Results for crystals of two elements: cohesive energies

For 6 crystals of two elements, the cohesive energies were calculated with PBE+D4 using the unnamed code and are given below. The column of mean atomic mass is derived from the formula alone.

```
crystal  structure  mean atomic mass (u)  cohesive energy (eV/atom)
AlB2     AlB2 type                  16.2                       5.69
ZrB2     AlB2 type                  37.6                       7.57
CoSi2     fluorite                  38.4                       5.64
RuAl     CsCl type                  64.0                       6.21
CsCl     CsCl type                  84.2                       3.18
CoSb     NiAs type                  90.3                       4.54
```

Crystals with a higher mean atomic mass tend to have a lower cohesive energy. The trend does not hold for ZrB2 and AlB2. Although the mean atomic mass of ZrB2 is higher (37.6 u versus 16.2 u), its cohesive energy, 7.57 eV/atom, is higher than that of AlB2, 5.69 eV/atom. The cohesive energy spans from 3.18 eV/atom for CsCl to 7.57 eV/atom for ZrB2.